For 12 crystals of space group Pm, the density, minimum direct gap and volume per atom below were computed with r2SCAN using VASP 6.6.1.

| crystal | density (g/cm³) | minimum direct gap (eV) | volume per atom (Å³) |
|---|---|---|---|
| ZnCd4HgTe6 | 6.010 | 0.848 | 34.107 |
| AlIn3Sb4 | 5.291 | 0.449 | 33.681 |
| AlIn2Sb2As | 5.154 | 0.302 | 30.882 |
| Zn7HgTe7Se | 5.910 | 0.996 | 28.631 |
| Al8SbAs7 | 3.785 | 1.645 | 23.635 |
| Si5Ge3 | 3.530 | 0.908 | 21.070 |
| Sc2ZnSnN4 | 4.886 | 1.276 | 14.021 |
| ZrZnAl2N4 | 4.611 | 2.955 | 12.002 |
| ZrHfSi2O8 | 5.876 | 4.855 | 10.688 |
| GaInB2N4 | 5.162 | 1.047 | 10.544 |
| Na2AsPH8O10 | 2.463 | 5.070 | 9.802 |
| B4PN3 | 3.292 | 1.922 | 7.330 |

The minimum direct gap mostly falls as the volume per atom rises: a larger volume per atom tends to come with a smaller minimum direct gap. ZnCd4HgTe6 goes against this: its volume per atom is larger than that of AlIn2Sb2As (34.107 Å³ against 30.882 Å³), yet its minimum direct gap is larger (0.848 eV against 0.302 eV).